## Densities of states near the Fermi level across crystals with the zinc-blende structure

Here are 6 crystals with the zinc-blende structure with their densities of states near the Fermi level. The values come from r2SCAN+SOC calculations run in VASP 6.6.1. These runs start from structures that PBEsol had already relaxed. The mean atomic mass is simply taken from each formula and isn't part of the calculated results.

| crystal | DOS within 0.2 eV of the Fermi level (states/eV per atom) | mean atomic mass (u) |
|---|---|---|
| GaBi | 0.1 | 139 |
| GePb | 0.1 | 140 |
| PtGe | 0.4 | 134 |
| TaC | 0.3 | 96 |
| TaGe | 0.7 | 127 |
| LuTe | 0.5 | 151 |

Within this table, knowing the density of states near the Fermi level doesn't help much in guessing the mean atomic mass.